### Calculated values: outward shift of the neighbours and maximum shift of a host atom of point defects in crystals that contain silicon

The table below lists the outward shift of the neighbours and maximum shift of a host atom of 10 point defects in crystals that contain silicon, calculated with PBE in GPAW.

| crystal | crystal structure | defect | mean outward shift of neighbours (Å) | max. shift of a host atom (Å) |
|---|---|---|---|---|
| SiTe2 | – | Te vacancy, sheet, cell of 35 atoms | 0.278 | 0.28 |
| Si3N4 | I-43d | Si-on-N antisite, cell of 28 atoms | 0.325 | 0.32 |
| Ca2Si3C | R32 | Ca vacancy (next to 2 C, 6 Ca and 12 Si), cell of 23 atoms | 0.005 | 0.23 |
| SiGe | P-6m2 | Si vacancy (next to 1 Ge and 3 Si), cell of 31 atoms | 0.402 | 0.72 |
| MoSi3C4 | P3m1 | Mo vacancy, cell of 31 atoms | 0.134 | 0.15 |
| Co4Si3Ge | R3 | Co vacancy (next to 6 Co, 1 Ge and 6 Si), cell of 31 atoms | -0.033 | 0.12 |
| Si5SnC6 | P3m1 | C-on-Si antisite (site 3 of 5), cell of 48 atoms | -0.187 | 0.22 |
| Si3Ge7 | R3m | Ge vacancy (site 1 of 7), cell of 39 atoms | -0.625 | 2.12 |
| SiGe7 | P3m1 | Ge vacancy (site 6 of 7), cell of 31 atoms | -0.239 | 0.26 |
| Si5GeN8 | Pm | N vacancy (site 8 of 8), cell of 27 atoms | -0.080 | 0.15 |

For the crystals listed, the maximum shift of a host atom varies without any clear dependence on the outward shift of the neighbours. At 0.402 Å, the Si vacancy in SiGe has the largest outward shift of the neighbours in the table, and the Ge vacancy in Si3Ge7, at -0.625 Å, has the smallest.